## Band gap, work function, density of states near the Fermi level and mean nearest-neighbour distance of films that contain gallium

The table lists the band gap, work function, density of states near the Fermi level and mean nearest-neighbour distance of 8 films that contain gallium, calculated with PBE in VASP.

```
crystal	crystal structure	film	band gap (eV)	work function (eV)	DOS within 0.2 eV of the Fermi level (states/eV per atom)	mean nearest-neighbour distance (Å)
GaInP2(0001)	–	13 Å, In at the surface	0.00	4.8	0.6	2.3457
LiGaNi2P2(100)	–	8 Å, Ga at the surface	0.00	4.8	0.6	2.3607
Ga3Sb2N(110)	–	13 Å, N at the surface	0.00	4.7	0.4	2.3627
GaPd2(010)	Pnma	8.2 Å	0.00	4.6	0.5	2.5503
GaAu(100)	Pnma	15.5 Å	0.00	4.3	0.3	2.6387
Ti2AlGa(110)	P4/mmm	4.0 Å	0.00	4.0	2.2	2.7573
GaHg(001)	P2_13	5.7 Å	0.00	4.3	0.4	2.8300
Sc4GaIn(11-20)	P-6m2	9.9 Å	0.00	3.7	1.3	2.9209
```

Crystals with a larger work function tend to have a smaller mean nearest-neighbour distance, although not without exception. Although the work function of GaHg(001) (4.3 eV) is larger than that of Ti2AlGa(110) (4.0 eV), the mean nearest-neighbour distance of GaHg(001) (2.8300 Å) is larger than that of Ti2AlGa(110) (2.7573 Å).